This table holds maximum shift of a host atom and outward shift of the neighbours for 10 point defects in crystals that contain oxygen, all calculated in UPET at the PET-OMat-S+D3(BJ) level.

| crystal | crystal structure | defect | max. shift of a host atom (Å) | mean outward shift of neighbours (Å) |
|---|---|---|---|---|
| Sc3BiO6 | R3 | Sc vacancy (site 2 of 3), cell of 39 atoms | 0.421 | 0.19 |
| AlInCdO4 | Imma | Al vacancy, cell of 27 atoms | 0.382 | 0.32 |
| ScAlCu2O4 | P2/m | Cu vacancy (site 2 of 2), cell of 31 atoms | 0.128 | 0.03 |
| MgO | rock salt | O vacancy, cell of 31 atoms | 0.008 | 0.00 |
| LuScAlInO6 | R3 | In-on-Al antisite, cell of 40 atoms | 0.232 | 0.18 |
| MgZnO2 | P3m1 | O vacancy (next to 4 Zn), cell of 31 atoms | 0.279 | -0.20 |
| ZrGeO4 | Cmmm | Zr-on-Ge antisite, cell of 24 atoms | 0.242 | 0.13 |
| TiSiO4 | F-43m | Si vacancy, cell of 23 atoms | 0.057 | -0.06 |
| MgHfTa2O8 | P2 | Ta vacancy (site 1 of 2), cell of 23 atoms | 0.331 | 0.19 |
| NaAlO2 | R-3m | Al vacancy, cell of 51 atoms | 0.161 | 0.15 |

Crystals with a larger outward shift of the neighbours mostly have a larger maximum shift of a host atom as well. The Cu vacancy in ScAlCu2O4 and the O vacancy in MgZnO2 go against this tendency. The Cu vacancy in ScAlCu2O4 has the larger outward shift of the neighbours (0.03 Å against -0.20 Å), yet its maximum shift of a host atom is smaller: 0.128 Å against 0.279 Å.

Mean outward shift of the neighbours: 0.00 Å for the 3 crystals that contain magnesium, 0.13 Å for the rest. The Al vacancy in AlInCdO4 has the largest outward shift of the neighbours, 0.32 Å. The O vacancy in MgZnO2 has the smallest, -0.20 Å.